Calculated maximum atomic spin moment and work function of films with (001) faces

The table lists the maximum atomic spin moment and work function of 12 films with (001) faces, calculated with PBEsol in VASP.

\begin{tabular}{lrrrr}
\hline
crystal & crystal structure & film & max. spin moment of an atom (μB) & work function (eV) \\
\hline
GdYS2(001) & – & 11 Å, Gd at the surface & 6.70 & 2.3 \\
EuS(001) & rock salt & 11.4 Å & 6.58 & 2.6 \\
DyP(001) & rock salt & 5.6 Å & 4.76 & 4.1 \\
FeNi(001) & C2/m & 8.5 Å & 2.87 & 4.2 \\
Ti4AlSi3(001) & – & 10 Å, Al at the surface & 0.51 & 4.3 \\
MnSe(001) & rock salt & 7.9 Å & 4.17 & 4.4 \\
MnGe(001) & P2\_13 & 4.7 Å & 2.84 & 4.4 \\
Fe3Ni2(001) & – & 13 Å, Ni at the surface & 2.61 & 4.6 \\
CoO(001) & rock salt & 4.2 Å & 2.49 & 4.6 \\
Fe2MoB4(001) & – & 12 Å, Fe at the surface & 1.62 & 4.7 \\
MnAs(001) & Pnma & 11.9 Å & 2.78 & 4.7 \\
CoRh(001) & C2/m & 7.9 Å & 1.88 & 4.9 \\
\hline
\end{tabular}

Crystals with a larger maximum atomic spin moment tend to have a smaller work function. The tendency does not hold for MnAs(001) compared with Ti4AlSi3(001). Although the maximum atomic spin moment of MnAs(001) is larger, 2.78 μB as opposed to 0.51 μB, its work function of 4.7 eV is larger than the 4.3 eV of Ti4AlSi3(001). The largest maximum atomic spin moment in the table belongs to GdYS2(001) (6.70 μB). The smallest belongs to Ti4AlSi3(001) (0.51 μB).